### Computed defect formation energy and maximum gap near the Fermi level for point defects in crystals that contain antimony

The defect formation energy and maximum gap near the Fermi level of 8 point defects in crystals that contain antimony are given below. Each value is a calculated result. The calculations used PBE in Quantum ESPRESSO.

```
crystal,crystal structure,defect,defect formation energy (eV),max. gap near the Fermi level (eV)
GeSb2Te4,–,"Te-on-Sb antisite (site 2 of 2), sheet, cell of 28 atoms",0.9,0.249
GeBiSbTe4,–,"Te vacancy (next to 3 Bi), sheet, cell of 27 atoms",1.3,0.428
AlSb,zinc blende,"Sb-on-Al antisite, cell of 32 atoms",1.3,0.433
Li3SbTe4,P-43m,"Te-on-Sb antisite, cell of 32 atoms",1.1,0.525
Al2SbAs,Cm,"Sb vacancy (site 1 of 2), cell of 31 atoms",3.3,0.570
Al2SbP,P-4m2,"Sb-on-P antisite, cell of 32 atoms",0.8,0.709
Al4SbAsP2,Cm,"As-on-P antisite (site 2 of 2), cell of 32 atoms",0.2,0.827
SrSb2O6,P-31m,"O vacancy, cell of 26 atoms",3.5,1.473
```

Of all crystals here, the O vacancy in SrSb2O6 has the largest maximum gap near the Fermi level. Its value is 1.473 eV. The smallest maximum gap near the Fermi level is that of the Te-on-Sb antisite in GeSb2Te4, at 0.249 eV. No clear link between the maximum gap near the Fermi level and the defect formation energy appears in this table. Among the crystals here, 3 contain tellurium. For these, the maximum gap near the Fermi level averages 0.401 eV. For all others it averages 0.802 eV. All defects here carry no charge. The energies refer to exchange of atoms with the pure elements.